This table holds the calculated density, mean nearest-neighbour distance and formation energy of 14 crystals that contain tungsten. The calculations were done in UPET 0.3.1 at the PET-OMat-S level. Keep in mind that the mean atomic mass comes from the chemical formula, not from the calculations. Bear in mind that some of these crystals exist only on paper, and calculations like these don't show which ones can be made.

| crystal | structure | density (g/cm³) | mean nearest-neighbour distance (Å) | mean atomic mass (u) | formation energy (eV/atom) |
|---|---|---|---|---|---|
| TaW3 | P4/mmm | 18.3 | 2.77 | 183 | -0.085 |
| NbW6 | C2/m | 17.3 | 2.75 | 171 | -0.032 |
| Ag3W4 | Fmm2 | 15.0 | 2.74 | 151 | 0.393 |
| In3W | Fm-3m | 10.0 | 3.05 | 132 | 0.899 |
| HfAlW | P-6m2 | 12.0 | 2.74 | 130 | 0.176 |
| WMo2 | P-3m1 | 13.1 | 2.74 | 125 | -0.008 |
| VW | CsCl type | 13.3 | 2.67 | 117 | -0.073 |
| HfWMo2N2 | P4mm | 12.8 | 2.18 | 97 | -0.625 |
| TiWAs2 | Imm2 | 9.5 | 2.57 | 95 | -0.417 |
| AlWAs | I4mm | 10.3 | 2.68 | 95 | -0.081 |
| Ta3WMo2N6 | P3 | 12.4 | 2.06 | 84 | -0.798 |
| Ta2Nb2WC5 | R-3m | 11.8 | 2.22 | 79 | -0.416 |
| HfTi2WSi4 | Pm | 7.8 | 2.51 | 71 | -0.582 |
| WMoSi4 | C2/m | 8.0 | 2.61 | 65 | -0.409 |

Looking at the density column, the values range from 7.8 g/cm³ for HfTi2WSi4 up to 18.3 g/cm³ for TaW3. Crystals with a higher mean atomic mass mostly have a higher density as well. In3W and HfWMo2N2 go against this tendency. With a mean atomic mass of 132 u, In3W is above HfWMo2N2 (97 u), while the density of In3W, 10.0 g/cm³, is lower than that of HfWMo2N2, 12.8 g/cm³. More room per atom makes In3W the less dense of the two. Its volume per atom is 21.82 Å³, while that of HfWMo2N2 is 12.63 Å³, and this more than offsets the heavier atoms of In3W.